## Crystals that contain germanium and their band gaps

Listed here are 7 crystals that contain germanium together with their band gaps. The calculations used PBE0@PBE as implemented in GPAW. The structures used here had earlier been relaxed with rev-vdW-DF2. Only the mean atomic mass is not calculated. It is fixed by the formula.

```
crystal	structure	mean atomic mass (u)	band gap (eV)
Mg3GeO4	Cm	26.19	3.6
GeBiSbS4	Cm	75.94	0.8
Y2Ge2Te5	P-3m1	106.79	1.9
GeSnBi4Te8	C2/m	146.29	1.2
Ge4SeS3	Imm2	58.21	1.3
GeBi3SbTe7	P3m1	142.88	1.1
MgGeO2	P4mm	32.23	2.9
```

- Band gap ranges from 0.8 eV for GeBiSbS4 up to 3.6 eV for Mg3GeO4.
- On the whole, mean atomic mass runs against band gap: where the band gap is larger, the mean atomic mass tends to be lower.
- Compare GeSnBi4Te8 with GeBiSbS4. GeSnBi4Te8 has the larger band gap, 1.2 eV against 0.8 eV, and still its mean atomic mass of 146.29 u is higher than the 75.94 u of GeBiSbS4.
- A mean band gap of 1.0 eV holds for the 3 crystals that contain bismuth, against 2.4 eV for the rest.